The workflow computed formation energy, mean nearest-neighbour distance and maximum zone-centre phonon frequency without LO shift for 10 crystals that contain sulfur. It used PET-MAD-S 1.6+D3(BJ) as the method and UPET as the program. The results are collected in the following table.

| crystal | formation energy (eV/atom) | mean nearest-neighbour distance (Å) | max. phonon at Γ, no LO shift (cm⁻¹) |
|---|---|---|---|
| ZrHf3Se3S5 (Pm) | -1.77 | 2.57 | 318 |
| Li2ScBiS4 (C2/m) | -1.53 | 2.62 | 325 |
| Be3CdSeS3 (P3m1) | -1.01 | 2.14 | 655 |
| IrPS (Pmn2_1) | -0.89 | 2.25 | 487 |
| Zn2Cd2SeS3 (R3m) | -0.88 | 2.42 | 336 |
| ZnPb3SeS3 (Pm) | -0.62 | 2.55 | 292 |
| In4Te2SeS (P3m1) | -0.56 | 2.71 | 245 |
| GeSnSe2S2 (C2/m) | -0.35 | 2.51 | 342 |
| BiSb3Te4S2 (Cm) | -0.22 | 2.88 | 231 |
| Sb4Te4SeS (Cm) | -0.18 | 2.88 | 229 |

The maximum zone-centre phonon frequency without LO shift and the mean nearest-neighbour distance mostly move in opposite directions. Where the maximum zone-centre phonon frequency without LO shift is higher, the mean nearest-neighbour distance is usually smaller. Li2ScBiS4 and ZnPb3SeS3 are an example of an exception. Although the maximum zone-centre phonon frequency without LO shift of Li2ScBiS4 is higher, at 325 cm⁻¹ against 292 cm⁻¹, its mean nearest-neighbour distance is larger, at 2.62 Å against 2.55 Å.